Crystals that contain zinc: band gaps

For 11 crystals that contain zinc I ran r2SCANh calculations in VASP. The table shows the resulting band gaps. The structures were relaxed beforehand with PBEsol, not with the method used for these values. I didn't compute the mean atomic mass. It is simply worked out from the formula.

| crystal | band gap (eV) | mean atomic mass (u) |
|---|---|---|
| Zn2GeO4 (I-42d) | 3.46 | 38 |
| MgZn2Se2S (Cmc2_1) | 3.31 | 58 |
| Zn2GaCuS4 (I-42m) | 2.55 | 49 |
| ZnO (rock salt) | 2.44 | 41 |
| MgZnPI (P3m1) | 1.87 | 62 |
| Zn3TeSeS (P3m1) | 1.49 | 72 |
| MgZnAsI (P3m1) | 1.41 | 73 |
| Li2ZnCdAs2 (P-4m2) | 1.30 | 57 |
| Zn2Hg2SeS3 (P3m1) | 0.70 | 88 |
| MgZnSbI (P3m1) | 0.56 | 85 |
| MgZnBiI (P3m1) | 0.36 | 106 |

Zn2GeO4 has the largest band gap in the table at 3.46 eV, and MgZnBiI has the smallest band gap at 0.36 eV. Crystals with a larger band gap mostly have a lower mean atomic mass, though not in every case.

One case that doesn't fit is MgZn2Se2S compared with ZnO. The band gap of MgZn2Se2S is 3.31 eV and that of ZnO is 2.44 eV, but the mean atomic mass of MgZn2Se2S (58 u) is higher than the 41 u of ZnO. I get a mean band gap of 1.05 eV for the 4 crystals that contain iodine and 2.18 eV for all others.